We ran PBEsol calculations in GPAW for 15 point defects in crystals that contain scandium, and the table gives their change in volume per atom and distance to the site's neighbours.

| crystal | crystal structure | defect | change in volume (%) | mean distance to neighbours (Å) |
|---|---|---|---|---|
| ScNi2 | cubic Laves | 25% Hf | 0.2 | 2.854 |
| Y3Sc4N7 | C2/m | 14.3% O | -0.9 | 2.351 |
| Sc3PO7 | R3m | 14.3% F | 4.8 | 1.719 |
| ScAl2InS6 | R3 | 25% Hg | 3.6 | 2.686 |
| ScAuSn | half-Heusler | Sb-doped, cell of 24 atoms | 0.2 | 2.809 |
| ScCo2Si2 | I4/mmm | Pt-doped, cell of 25 atoms | 1.8 | 2.354 |
| Sc2AgGeN4 | P-6m2 | In-doped, cell of 32 atoms | 0.9 | 2.223 |
| ScTa2AlO8 | Imm2 | W-doped, cell of 36 atoms | -0.4 | 1.981 |
| ScCuSe2 | I-42d | 25% Cd | 0.2 | 2.621 |
| ScAl2As3 | P-6m2 | 12.5% Pb | 3.9 | 2.887 |
| ScTaO4 | Pc | 12.5% N | 0.9 | 2.195 |
| Y2ScIn3N6 | C2 | 16.7% C | 1.8 | 2.379 |
| NaScI2N2 | P4/mbm | 25% S | -5.9 | 2.616 |
| YSc5N6 | P-3m1 | 16.7% O | -0.5 | 2.288 |
| ScTaGe2Te2 | P4mm | Bi-doped, cell of 24 atoms | 2.9 | 2.897 |

The largest distance to the site's neighbours in the table belongs to Bi-doped ScTaGe2Te2, at 2.897 Å. At the other end is Sc3PO7 with 14.3% F, with 1.719 Å. In this table, the distance to the site's neighbours and the change in volume per atom are not related in any clear way. A mean distance to the site's neighbours of 1.965 Å holds for the 3 crystals that contain oxygen, compared with 2.580 Å for the others.